Crystals of three elements: density and mean nearest-neighbour distance

Calculations with VASP at the PBE level have now been completed for 20 crystals of three elements, and the table gives their density and mean nearest-neighbour distance. Unlike the other columns, the mean atomic mass comes from the formula and not from the calculations.

| crystal | mean atomic mass (u) | density (g/cm³) | mean nearest-neighbour distance (Å) |
|---|---|---|---|
| Pb7Se5S2 (R-3m) | 136.4 | 7.8 | 3.0664 |
| AgSbTe2 (P4/mmm) | 121.2 | 7.0 | 3.0559 |
| In2CuSn (P3m1) | 103.0 | 7.2 | 2.8828 |
| In2HgSe4 (I-4) | 106.6 | 5.8 | 2.6527 |
| CoNiPd2 (P-6m2) | 82.6 | 10.3 | 2.6257 |
| MnSnSe3 (R3) | 82.1 | 5.5 | 2.5887 |
| NiRhRu2 (P3m1) | 90.9 | 11.4 | 2.5878 |
| TiNbSi2 (P4/mmm) | 49.2 | 4.9 | 2.5581 |
| Hf2Si3Ge5 (R3m) | 80.4 | 5.5 | 2.4806 |
| ZrSi2Ge3 (P3m1) | 60.9 | 4.2 | 2.4646 |
| CoPt3Si8 (R-3m) | 72.4 | 7.8 | 2.4111 |
| Co2SeS (P-6m2) | 57.2 | 7.0 | 2.3724 |
| Zr2CN (Pmmm) | 52.1 | 6.9 | 2.2965 |
| Fe3Ru3S8 (R-3m) | 51.9 | 5.3 | 2.2287 |
| HfW2N3 (P2/m) | 98.0 | 15.2 | 2.1628 |
| TaBrO2 (P4/mmm) | 73.2 | 6.1 | 2.1219 |
| Mg5Cu2O7 (I4/mmm) | 25.8 | 4.5 | 2.1047 |
| ScGaN2 (R3m) | 35.7 | 4.5 | 2.0109 |
| Si2As2O (I4/mmm) | 44.4 | 3.3 | 1.9823 |
| CsP4F13 (I-4) | 28.0 | 2.5 | 1.7561 |

Ranked by mean nearest-neighbour distance, Pb7Se5S2 stands at the top with 3.0664 Å and CsP4F13 at the bottom with 1.7561 Å. Crystals with a higher mean atomic mass mostly have a larger mean nearest-neighbour distance as well, though not in every case. For HfW2N3 and TiNbSi2, things go the other way: HfW2N3 leads in mean atomic mass with 98.0 u against 49.2 u, but its mean nearest-neighbour distance is smaller, at 2.1628 Å compared with 2.5581 Å.